## Results for films that contain silver: electron affinity, ionisation energy and band gap

Calculations with HSE06 in VASP have given us the electron affinity, ionisation energy and band gap of 13 films that contain silver, which are set out in the table below. All calculations start from structures that had previously been relaxed with PBE.

```
crystal,crystal structure,film,electron affinity (eV),ionisation energy (eV),band gap (eV)
YAgF4(11-20),R-3m,7.9 Å,2.9,7.6,4.7
CuAgCl2(11-20),P3m1,3.9 Å,3.3,6.2,3.0
ScAgS2(11-20),R3m,5.6 Å,3.5,6.3,2.8
Ga2Ag2TeS3(110),–,"8 Å, Te at the surface",3.5,6.2,2.6
AlAgSe2(110),I-42d,10.7 Å,3.9,6.5,2.6
AgCl(110),rock salt,11.9 Å,4.2,6.7,2.6
Cu3AgO2(0001),R-3m,9.2 Å,4.1,6.2,2.1
InAgSe2(110),I-42d,10.9 Å,4.5,6.2,1.8
Ag2O(111),Pn-3m,11.1 Å,4.4,5.8,1.4
RhAgO2(11-20),R-3m,9.3 Å,4.1,5.4,1.3
NaCr2AgSe4(11-20),–,"8 Å, Ag at the surface",4.8,5.7,0.9
AgBiS(010),Pnma,4.4 Å,4.6,5.4,0.9
Ag2Se(001),P2_12_12_1,15.4 Å,5.2,5.6,0.4
```

As the ionisation energy becomes higher, the band gap generally becomes larger as well, though a few crystals may depart from this pattern. The comparison between AlAgSe2(110) and CuAgCl2(11-20) runs the other way. Although the ionisation energy of AlAgSe2(110) is higher, at 6.5 eV against 6.2 eV, its band gap is smaller, at 2.6 eV against 3.0 eV.